Calculations with SevenNet-l3i5 in SevenNet 0.13.0 have given us the elastic constant C13 and elastic constant C33 of 15 crystals of space group P4/mmm that contain oxygen, which are set out in the table below.

```
crystal,C13 (GPa),C33 (GPa)
LaLuAl2O6,134.7,323
BaTiAl2O6,102.6,349
KLaHf2O6,97.6,342
RbLaZr2O6,89.1,319
Sr2ZrTiO6,85.9,307
CsZr2BiO6,81.7,306
Sr2ScNbO6,71.3,268
Sr2Ti2O5,59.2,127
Sr2Ni2O5,54.9,148
Ba3TaPb2O9,54.0,163
CdCuO2,51.3,184
YCd4AsO4,48.7,116
CaRuSeO2,29.9,138
CaRuTeO2,26.9,177
Sr6SiGeO2,21.1,74
```

Of all the entries, LaLuAl2O6 shows the highest elastic constant C13, namely 134.7 GPa, and Sr6SiGeO2 the lowest, namely 21.1 GPa. There is a general tendency for the elastic constant C33 to be higher where the elastic constant C13 is higher, even if not every crystal follows it. This tendency does not hold everywhere. Sr2Ti2O5 has a higher elastic constant C13 than CaRuTeO2 (59.2 GPa against 26.9 GPa), yet its elastic constant C33 of 127 GPa is lower than the 177 GPa of CaRuTeO2. On average, the elastic constant C13 is 107.1 GPa among the 3 crystals that contain lanthanum, compared with 57.3 GPa among the rest of the table. Whether each of these crystals can be prepared is not something the calculations can answer, and a number of them exist only on paper.